This entry records Fermi velocity, density of states near the Fermi level and density of 8 crystals of space group I4/mmm. The values were calculated with SCAN+rVV10, using VASP.

```
crystal  mean Fermi velocity (×10⁵ m/s)  DOS within 0.2 eV of the Fermi level (states/eV per atom)  density (g/cm³)
Pt2Si                             10.54                                                       0.24             15.6
Pt2Rh                              4.08                                                       1.71             19.1
AuPt2                              4.01                                                       1.14             21.0
PdPt2                              3.70                                                       1.70             18.8
AgPt2                              3.59                                                       1.09             18.0
KN2                                3.47                                                       0.60              2.1
KO2                                1.30                                                       1.58              2.5
KC2                                1.10                                                       1.29              1.6
```

Where the Fermi velocity was higher, the density was mostly higher too. Pt2Si and AuPt2 did not fit the tendency. Pt2Si had the higher Fermi velocity, 10.54 ×10⁵ m/s against 4.01 ×10⁵ m/s, and still the lower density, 15.6 g/cm³ against 21.0 g/cm³.